Here we look at 11 crystals of space group P3m1 that contain arsenic. For each one, PET-MAD-S 1.6+D3(BJ) calculations in UPET gave the bulk modulus, elastic constant C11 and lattice parameter a shown in the table.

| crystal | bulk modulus (GPa) | C11 (GPa) | a (Å) |
|---|---|---|---|
| ZnCdAsI | 33.57 | 77.0 | 4.1813 |
| MgZnAsI | 29.47 | 77.4 | 4.1725 |
| In3SbAsP | 55.08 | 90.1 | 4.3338 |
| In6As5P | 59.57 | 97.0 | 4.2576 |
| In3As2P | 60.67 | 100.7 | 4.2443 |
| AlGa4InAs6 | 65.16 | 118.4 | 4.0273 |
| Al4GaInAs6 | 68.08 | 121.8 | 4.0326 |
| GaAlAs2 | 69.84 | 129.3 | 3.9813 |
| Ga3As2P | 70.04 | 136.8 | 3.9216 |
| Al3As2P | 73.48 | 138.4 | 3.9482 |
| Al2BAsP2 | 92.15 | 161.9 | 3.6884 |

In most cases a crystal with a higher bulk modulus than another also has a higher elastic constant C11. MgZnAsI and ZnCdAsI break the rule: ZnCdAsI has a higher bulk modulus (33.57 GPa against 29.47 GPa) and still a lower elastic constant C11 (77.0 GPa against 77.4 GPa). The highest elastic constant C11 in the table belongs to Al2BAsP2 (161.9 GPa), the lowest to ZnCdAsI (77.0 GPa). These calculations say nothing about whether each crystal can actually be made. Some exist only on paper.